# Selenium-doped crystals, calculated maximum atomic spin moment, substitution energy and gap between filled and empty levels

The maximum atomic spin moment, substitution energy and gap between filled and empty levels of 10 selenium-doped crystals were calculated with PBE in GPAW and are listed below.

```
crystal,crystal structure,defect,max. spin moment of an atom (μB),substitution energy (eV),gap between filled and empty levels (eV)
Cs2LiCl3,Cmcm,"Se-doped, cell of 24 atoms",0.36,3.2,0.33
Cs2HfCl6,Fm-3m,"Se-doped, cell of 36 atoms",0.35,3.1,0.00
KBr,R-3m,"Se-doped, −2.4% biaxial strain in the (111) plane, cell of 32 atoms",0.35,3.0,0.00
NaBr,rock salt,"Se-doped, cell of 32 atoms",0.33,3.0,0.00
Li3BrCl2,P3m1,"Se-doped, cell of 48 atoms",0.34,2.9,0.00
LiBr,I4/mmm,"Se-doped, +2% biaxial strain in the (001) plane, cell of 32 atoms",0.32,2.7,0.27
Mg2ZnCl6,–,"Se-doped, sheet, cell of 27 atoms",0.33,2.7,0.55
RbI,CsCl type,"Se-doped, cell of 32 atoms",0.32,2.5,0.00
Na4AgCl5,Immm,"Se-doped, cell of 30 atoms",0.19,2.3,0.16
K2PtCl4,P4/mmm,"Se-doped, cell of 28 atoms",0.27,2.0,0.23
```

Gap between filled and empty levels and substitution energy appear unrelated in these data. Defects: neutral. Reference for exchanged atoms: the pure elements.